The table holds calculated density of states near the Fermi level and work function. It covers 12 films that contain titanium. The calculations used PBE in CP2K. Structures: relaxed first with LDA, a separate method.

```
crystal           crystal structure                     film  DOS within 0.2 eV of the Fermi level (states/eV per atom)  work function (eV)
TiNi(001)                      Cmcm                   18.4 Å                                                      0.727                3.97
TiSi2(001)                     Fddd                   10.6 Å                                                      0.563                3.78
TiSi(010)                      Cmmm                    8.1 Å                                                      0.805                3.60
Ti2Ta3NbSi6(100)                  –  10 Å, Nb at the surface                                                      0.622                4.17
TiN(001)                  rock salt                    6.3 Å                                                      0.382                2.72
TiTaNbC3(11-20)                P3m1                    6.2 Å                                                      0.458                4.04
Ti2O3(0001)                    R-3c                    6.9 Å                                                      1.187                2.94
TiAg(100)                    P4/nmm                    8.5 Å                                                      0.816                3.66
TiMoN2(10-10)                 P-3m1                   12.2 Å                                                      0.428                4.09
TiS(10-10)                NiAs type                    5.5 Å                                                      0.651                3.93
Ti3Pb(0001)                P6_3/mmc                    7.0 Å                                                      1.955                4.25
HfTi2(110)                     C2/m                    8.6 Å                                                      1.326                3.38
```

The highest density of states near the Fermi level belongs to Ti3Pb(0001), at 1.955 states/eV per atom. The lowest density of states near the Fermi level belongs to TiN(001), at 0.382 states/eV per atom. There is no clear link between the work function and the density of states near the Fermi level in these data.